## Calculated volume per atom and effective hole mass of crystals of three elements

The following table gives 12 crystals of three elements together with their volume per atom and effective hole mass, as obtained from r2SCAN+rVV10 calculations run in the unnamed code.

```
crystal                    volume per atom (Å³)  hole mass (mₑ)
LuNiSb (half-Heusler)                    19.843            0.22
ZnSnO2 (P4mm)                            16.668            1.50
ZrHf3S8 (P-3m1)                          22.496            0.77
Ga4As3P (Amm2)                           21.867            0.15
Sb4Se3S3 (P2/m)                          26.225            0.44
Ga2BrN (P-6m2)                           21.056            1.27
Be4Se3O (P-43m)                          14.015            0.47
ZnCoS2 (P-4m2)                           18.816            2.10
Zr3HfSe12 (Cm)                           23.956            0.55
TiSnO3 (cubic perovskite)                11.914            0.36
YNiSb (half-Heusler)                     20.899            0.23
Cs2Sn2O3 (R-3m)                          25.337            0.24
```

We looked for a connection between volume per atom and effective hole mass in these data but found none that is clear. The 4 crystals that contain oxygen have a mean volume per atom of 16.983 Å³, while the rest average 21.895 Å³.